This table gathers calculated values of minimum direct gap and volume per atom for 13 crystals that contain indium. The calculations used PBE+D4 and were run in CP2K 2026.2.

```
crystal              minimum direct gap (eV)  volume per atom (Å³)
GaInTe2 (P6_3mc)                        0.15                  32.8
InTe (P-6m2)                            0.19                  35.5
In2TeSe (Cm)                            0.20                  32.6
In5AsP4 (Imm2)                          0.31                  26.4
Al5In2Sb5P2 (Cm)                        0.41                  27.8
GaIn2P3 (P3m1)                          0.54                  23.9
Al2In2SbAs2P (Pmm2)                     0.55                  26.3
InAlSb2 (I-42d)                         0.58                  32.0
InP (wurtzite)                          0.61                  25.8
GaInSeS (P3m1)                          0.67                  25.1
ZnIn2Se4 (I-42m)                        0.82                  27.0
ZnIn2Se4 (I-4)                          0.94                  26.9
AlGa6InN8 (P-42m)                       1.49                  11.9
```

AlGa6InN8 shows the largest minimum direct gap in the table, at 1.49 eV, while GaInTe2 shows the smallest, at 0.15 eV. Crystals with a larger volume per atom tend to have a smaller minimum direct gap. Compare ZnIn2Se4 (I-42m) and GaIn2P3: the volume per atom is larger for ZnIn2Se4 (I-42m) (27.0 Å³ against 23.9 Å³), while the minimum direct gap of ZnIn2Se4 (I-42m) is larger (0.82 eV against 0.54 eV). In5AsP4 and ZnIn2Se4 (I-4) have nearly the same volume per atom (26.4 Å³ and 26.9 Å³) but clearly different minimum direct gaps (0.31 eV and 0.94 eV).